### Distance to the site's neighbours and gap between filled and empty levels of potassium-doped crystals

Using the unnamed code with r2SCAN, we calculated the distance to the site's neighbours and gap between filled and empty levels of 11 potassium-doped crystals. The table summarises these values.

```json
[
  {"crystal": "LiO", "crystal structure": "P6_3/mmc", "defect": "K-doped, cell of 32 atoms", "mean distance to neighbours (Å)": 2.2971, "gap between filled and empty levels (eV)": 2.58},
  {"crystal": "LiNbO3", "crystal structure": "R-3", "defect": "K-doped, cell of 40 atoms", "mean distance to neighbours (Å)": 2.4785, "gap between filled and empty levels (eV)": 4.41},
  {"crystal": "SrSiO3", "crystal structure": "cubic perovskite", "defect": "K-doped, cell of 40 atoms", "mean distance to neighbours (Å)": 2.6111, "gap between filled and empty levels (eV)": 0.00},
  {"crystal": "BaBiO3", "crystal structure": "C2/m", "defect": "K-doped, cell of 30 atoms", "mean distance to neighbours (Å)": 2.9444, "gap between filled and empty levels (eV)": 0.00},
  {"crystal": "NaLuS2", "crystal structure": "R-3m", "defect": "K-doped, cell of 28 atoms", "mean distance to neighbours (Å)": 2.9881, "gap between filled and empty levels (eV)": 2.68},
  {"crystal": "Ba2CaWO6", "crystal structure": "I4/m", "defect": "K-doped, cell of 30 atoms", "mean distance to neighbours (Å)": 3.0174, "gap between filled and empty levels (eV)": 0.00},
  {"crystal": "Na2PS3", "crystal structure": "C2/m", "defect": "K-doped, cell of 36 atoms", "mean distance to neighbours (Å)": 3.0451, "gap between filled and empty levels (eV)": 3.19},
  {"crystal": "RbCOF3", "crystal structure": "P2_1/c", "defect": "K-doped, cell of 48 atoms", "mean distance to neighbours (Å)": 3.1135, "gap between filled and empty levels (eV)": 7.19},
  {"crystal": "Sr4Te3S", "crystal structure": "Pm-3m", "defect": "K-doped, cell of 32 atoms", "mean distance to neighbours (Å)": 3.3459, "gap between filled and empty levels (eV)": 0.00},
  {"crystal": "BaAgBi", "crystal structure": "P6_3/mmc", "defect": "K-doped, cell of 24 atoms", "mean distance to neighbours (Å)": 3.7196, "gap between filled and empty levels (eV)": 0.00},
  {"crystal": "Cs2MnTe2", "crystal structure": "C2/c", "defect": "K-doped, cell of 30 atoms", "mean distance to neighbours (Å)": 3.9504, "gap between filled and empty levels (eV)": 2.57}
]
```

Knowing the gap between filled and empty levels of a crystal here tells us little about its distance to the site's neighbours.